Here are 17 crystals of space group C2/m, each with its effective electron mass and band gap as calculated using GLLB-SC in GPAW. The crystal structures had already been relaxed with r2SCAN before these calculations were made.

| crystal | electron mass (mₑ) | band gap (eV) |
|---|---|---|
| AlIn3N4 | 0.140 | 1.4 |
| Ge3SnO8 | 0.264 | 3.2 |
| HfTiSn2S8 | 0.271 | 0.9 |
| SiSn3O8 | 0.288 | 3.5 |
| Mg2ZnCdSe2S2 | 0.309 | 1.6 |
| Ga4GeO8 | 0.311 | 4.6 |
| Sc3AlN4 | 0.385 | 1.7 |
| SrTl2PbI6 | 0.411 | 4.1 |
| MgZnSiO4 | 0.429 | 6.0 |
| YAl3O6 | 0.451 | 8.1 |
| HfTiGe2O8 | 0.568 | 3.5 |
| ZnH8Br2N4 | 0.704 | 7.3 |
| Y2C3N6 | 0.938 | 4.9 |
| Sc2C3N6 | 1.000 | 3.8 |
| ZrSi3O8 | 1.223 | 6.1 |
| HfO2 | 2.365 | 8.1 |
| TiSi3O8 | 2.753 | 3.9 |

Where the band gap is larger, the effective electron mass is usually larger as well. The trend is not without exceptions. The band gap of YAl3O6 is larger than that of TiSi3O8, 8.1 eV compared with 3.9 eV, but the effective electron mass of YAl3O6 is smaller: 0.451 mₑ against 2.753 mₑ.